**Numerical results for crystals that contain zirconium: mean nearest-neighbour distance and Fermi velocity**

Listed below are 15 crystals that contain zirconium with their mean nearest-neighbour distance and Fermi velocity, calculated in the unnamed code at the r2SCAN+SOC level.

| crystal | mean nearest-neighbour distance (Å) | mean Fermi velocity (×10⁵ m/s) |
|---|---|---|
| ZrN (rock salt) | 2.2931 | 10.4 |
| ZrHfCN (R3m) | 2.2953 | 8.8 |
| ZrC2 (P6/mmm) | 2.0667 | 8.6 |
| ZrHfN2 (R-3m) | 2.2609 | 8.5 |
| ZrP2 (P6/mmm) | 2.5408 | 7.8 |
| ZrTaC2 (R-3m) | 2.2665 | 7.6 |
| ZrTaCN (R3m) | 2.2322 | 7.5 |
| ZrTiCN (R3m) | 2.2123 | 6.8 |
| ZrNbCN (R3m) | 2.2487 | 6.7 |
| ZrIr3 (Cu3Au type) | 2.7968 | 5.0 |
| ZrTa (Cmmm) | 2.9401 | 4.2 |
| ZrHf2N (Cmmm) | 2.2347 | 4.2 |
| ZrVC2 (R-3m) | 2.1805 | 4.1 |
| Zr2S (CdI2 type) | 2.5854 | 3.9 |
| Zr2N (CdI2 type) | 2.2806 | 2.7 |

The Fermi velocity ranges from 2.7 ×10⁵ m/s for Zr2N to 10.4 ×10⁵ m/s for ZrN. In this set, the Fermi velocity does not follow the mean nearest-neighbour distance in any clear way. ZrNbCN and Zr2N have nearly the same mean nearest-neighbour distance (2.2487 Å and 2.2806 Å) but clearly different Fermi velocities (6.7 ×10⁵ m/s and 2.7 ×10⁵ m/s).